# Point defects in crystals that contain silicon: change in volume per atom, distance to the site's neighbours and density of states near the Fermi level

Calculated values (PBEsol, VASP) of the change in volume per atom, distance to the site's neighbours and density of states near the Fermi level for 11 point defects in crystals that contain silicon follow.

<table>
<tr><th>crystal</th><th>crystal structure</th><th>defect</th><th>change in volume (%)</th><th>mean distance to neighbours (Å)</th><th>DOS within 0.4 eV of the Fermi level (states/eV per atom)</th></tr>
<tr><td>V2SiC</td><td>R-3m</td><td>14.3% N</td><td>-0.08</td><td>1.973</td><td>0.895</td></tr>
<tr><td>TaSiC2</td><td>P3m1</td><td>N-doped, cell of 32 atoms</td><td>-0.64</td><td>2.006</td><td>0.277</td></tr>
<tr><td>NbSiC2</td><td>P6_3mc</td><td>25% Ta</td><td>0.03</td><td>2.078</td><td>0.390</td></tr>
<tr><td>NiSi</td><td>Pnma</td><td>6.25% As</td><td>0.97</td><td>2.456</td><td>0.290</td></tr>
<tr><td>Si2Ge3Pb</td><td>Cm</td><td>25% Al</td><td>1.11</td><td>2.475</td><td>0.191</td></tr>
<tr><td>W3MoSi8</td><td>P2/m</td><td>Mn-doped, cell of 24 atoms</td><td>-1.53</td><td>2.557</td><td>0.176</td></tr>
<tr><td>TiSi</td><td>Pnma</td><td>6.25% Hf</td><td>1.08</td><td>2.661</td><td>0.395</td></tr>
<tr><td>TiSi2</td><td>Fddd</td><td>6.25% Ga</td><td>1.04</td><td>2.684</td><td>0.395</td></tr>
<tr><td>HfTiSi2</td><td>Pmn2_1</td><td>25% Zr</td><td>2.45</td><td>2.685</td><td>0.335</td></tr>
<tr><td>Pd2SiGe</td><td>Pmc2_1</td><td>25% Bi</td><td>5.27</td><td>2.802</td><td>0.317</td></tr>
<tr><td>TaV2MoSi4</td><td>Pmm2</td><td>25% Zr</td><td>4.76</td><td>2.824</td><td>0.581</td></tr>
</table>

The tendency is clear but not strict: a larger distance to the site's neighbours usually means a larger change in volume per atom. Mn-doped W3MoSi8 goes against this: its distance to the site's neighbours is larger than that of NbSiC2 with 25% Ta (2.557 Å against 2.078 Å), yet its change in volume per atom is smaller (-1.53 % against 0.03 %). TiSi2 with 6.25% Ga and Si2Ge3Pb with 25% Al also break the trend. TiSi2 with 6.25% Ga has the larger distance to the site's neighbours, 2.684 Å against 2.475 Å, yet its change in volume per atom is smaller than that of Si2Ge3Pb with 25% Al, 1.04 % against 1.11 %. Averaged over the 3 crystals that contain carbon, the distance to the site's neighbours is 2.019 Å. For the remaining crystals it is 2.643 Å. The largest distance to the site's neighbours in the table belongs to TaV2MoSi4 with 25% Zr (2.824 Å), the smallest to V2SiC with 14.3% N (1.973 Å).